Calculations with PET-OMAD-S in UPET provided the estimated Vickers hardness, density, formation energy and transverse speed of sound of the 6 crystals that contain tin collected in the following table.

```
crystal      structure  estimated Vickers hardness (GPa)  density (g/cm³)  formation energy (eV/atom)  transverse speed of sound (km/s)
SiGe3Sn2          P3m1                               4.5            5.145                       0.080                               2.4
Si5Ge7Sn2         Imm2                               5.6            4.560                       0.043                               2.8
Si4Ge5Sn          Imm2                               5.8            4.391                       0.035                               2.9
GeSn6C5           Pmm2                               9.8            6.663                       0.724                               3.1
Si4Ge4SnC           Cm                               6.8            4.545                       0.167                               3.2
Si4Ge3Sn2C3       P3m1                               8.3            4.823                       0.399                               3.4
```

Among the crystals in the table, GeSn6C5 has the highest density, at 6.663 g/cm³, and Si4Ge5Sn has the lowest density, at 4.391 g/cm³. The table shows a tendency for the density to increase along with the formation energy, such that crystals with a higher formation energy mostly have a higher density. One deviation concerns Si4Ge4SnC and SiGe3Sn2. The formation energy is higher for Si4Ge4SnC, at 0.167 eV/atom against 0.080 eV/atom, but the density of Si4Ge4SnC, 4.545 g/cm³, is lower than that of SiGe3Sn2, 5.145 g/cm³.